For 11 crystals of space group P-4m2 that contain phosphorus, the density and elastic constant C44 were calculated with SevenNet-0 using SevenNet. The results are given below.

| crystal | density (g/cm³) | C44 (GPa) |
|---|---|---|
| GaBP2 | 3.77 | 47.22 |
| CuPTe2 | 5.54 | 2.82 |
| Ga2AsP | 4.60 | 35.02 |
| InBP2 | 4.41 | 33.59 |
| In2AsP | 5.02 | 24.59 |
| GaInP2 | 4.36 | 30.88 |
| Th2BiPTe2 | 9.22 | 19.15 |
| Cu2PF | 5.51 | 9.76 |
| Al2SbP | 3.46 | 29.67 |
| Al6AsP5 | 2.55 | 40.96 |
| In6AsP5 | 4.73 | 29.45 |

The elastic constant C44 ranges from 2.82 GPa for CuPTe2 to 47.22 GPa for GaBP2. The elastic constant C44 is mostly lower where the density is higher, though not in every case. The tendency does not hold for Ga2AsP and Al2SbP. Although Ga2AsP has the higher density, 4.60 g/cm³ compared with 3.46 g/cm³, its elastic constant C44 of 35.02 GPa is higher than the 29.67 GPa of Al2SbP. For the 3 crystals that contain gallium, the mean elastic constant C44 is 37.71 GPa. For the remaining crystals it is 23.75 GPa.